# Calculated ionisation energy, band gap and surface energy relative to the bulk and H2 of films that contain germanium

We calculate the ionisation energy, band gap and surface energy relative to the bulk and H2 of 7 films that contain germanium with PBE in VASP 6.6.1, and the following table reports the results.

```json
[
  {"crystal": "GeSn(110)", "crystal structure": "zinc blende", "film": "8.8 Å, H-capped", "ionisation energy (eV)": 4.54, "band gap (eV)": 0.6, "surface energy against bulk and H2 (J/m²)": 0.41},
  {"crystal": "Ge3Sn(11-20)", "crystal structure": "P3m1", "film": "6.3 Å, H-capped", "ionisation energy (eV)": 4.99, "band gap (eV)": 1.7, "surface energy against bulk and H2 (J/m²)": 0.32},
  {"crystal": "SiGe5(11-20)", "crystal structure": "P3m1", "film": "8.1 Å, H-capped", "ionisation energy (eV)": 4.53, "band gap (eV)": 1.0, "surface energy against bulk and H2 (J/m²)": 0.27},
  {"crystal": "Si2Ge3Sn(100)", "crystal structure": "I-4m2", "film": "4.1 Å, H-capped", "ionisation energy (eV)": 4.72, "band gap (eV)": 1.4, "surface energy against bulk and H2 (J/m²)": 0.25},
  {"crystal": "SiGe(110)", "crystal structure": "zinc blende", "film": "3.9 Å, H-capped", "ionisation energy (eV)": 5.03, "band gap (eV)": 2.1, "surface energy against bulk and H2 (J/m²)": 0.22},
  {"crystal": "Si3Ge(100)", "crystal structure": "P2/m", "film": "19.2 Å, H-capped", "ionisation energy (eV)": 4.62, "band gap (eV)": 0.7, "surface energy against bulk and H2 (J/m²)": 0.18},
  {"crystal": "Si2Ge(001)", "crystal structure": "C2/c", "film": "9.7 Å, H-capped", "ionisation energy (eV)": 4.55, "band gap (eV)": 0.8, "surface energy against bulk and H2 (J/m²)": 0.15}
]
```

Crystals with a higher ionisation energy mostly have a larger band gap as well. Si3Ge(100) and SiGe5(11-20) depart from the trend. With an ionisation energy of 4.62 eV, Si3Ge(100) exceeds SiGe5(11-20) (4.53 eV), yet the band gap of Si3Ge(100), 0.7 eV, is smaller than that of SiGe5(11-20), 1.0 eV. For the band gap, SiGe(110) marks the upper end of the table at 2.1 eV, and GeSn(110) marks the lower end at 0.6 eV.